Calculations with PBE+U in VASP give the formation energy and maximum atomic spin moment listed below for 9 crystals of space group Pnma.

| crystal | formation energy (eV/atom) | max. spin moment of an atom (μB) |
|---|---|---|
| VSO5 | -2.102 | 1.1 |
| LiNiNO4 | -1.221 | 1.8 |
| YVO3 | -3.301 | 1.8 |
| CrTlO3 | -1.685 | 2.9 |
| NaVMnO4 | -2.314 | 4.6 |
| LiEuIr | -0.091 | 6.7 |
| EuGaRh | -0.599 | 6.7 |
| Eu2AlGe3 | -0.523 | 6.7 |
| EuMgAg | -0.275 | 6.8 |

The table shows a tendency for the maximum atomic spin moment to be larger in crystals whose formation energy is higher. The tendency does not hold for every pair. For LiNiNO4, the formation energy is higher than for NaVMnO4 (-1.221 eV/atom and -2.314 eV/atom), but the maximum atomic spin moment is smaller (1.8 μB and 4.6 μB). The 3 crystals that contain vanadium have a mean formation energy of -2.572 eV/atom, while the others have a mean of -0.732 eV/atom. The formation energy ranges from -3.301 eV/atom for YVO3 to -0.091 eV/atom for LiEuIr.